Below are minimum direct gap, volume per atom and density of 10 crystals that contain niobium. All values come from r2SCAN+D3(BJ) calculations run in VASP.

```json
[
  {"crystal": "ScNbF8", "structure": "Amm2", "minimum direct gap (eV)": 4.644, "volume per atom (Å³)": 11.69, "density (g/cm³)": 4.12},
  {"crystal": "NbCl3O", "structure": "P-42_1m", "minimum direct gap (eV)": 3.242, "volume per atom (Å³)": 22.89, "density (g/cm³)": 3.12},
  {"crystal": "TaNb2VO10", "structure": "Pm", "minimum direct gap (eV)": 2.470, "volume per atom (Å³)": 11.87, "density (g/cm³)": 5.77},
  {"crystal": "NbCl5", "structure": "I4/m", "minimum direct gap (eV)": 2.019, "volume per atom (Å³)": 25.99, "density (g/cm³)": 2.88},
  {"crystal": "NbS2Br2", "structure": "P-1", "minimum direct gap (eV)": 1.774, "volume per atom (Å³)": 24.33, "density (g/cm³)": 4.33},
  {"crystal": "NbAgSe2O7", "structure": "Cmcm", "minimum direct gap (eV)": 1.739, "volume per atom (Å³)": 13.76, "density (g/cm³)": 5.17},
  {"crystal": "NbBr5", "structure": "I4/m", "minimum direct gap (eV)": 1.361, "volume per atom (Å³)": 30.89, "density (g/cm³)": 4.41},
  {"crystal": "NbSeSBr2", "structure": "C2/m", "minimum direct gap (eV)": 1.230, "volume per atom (Å³)": 24.73, "density (g/cm³)": 4.89},
  {"crystal": "NbBr4", "structure": "C2/m", "minimum direct gap (eV)": 1.096, "volume per atom (Å³)": 28.85, "density (g/cm³)": 4.75},
  {"crystal": "NbPS4", "structure": "Cm", "minimum direct gap (eV)": 0.854, "volume per atom (Å³)": 18.49, "density (g/cm³)": 3.77}
]
```

Of all entries, TaNb2VO10 has the highest density at 5.77 g/cm³, while NbCl5 has the lowest at 2.88 g/cm³. In this set, the minimum direct gap does not follow the density in any clear way.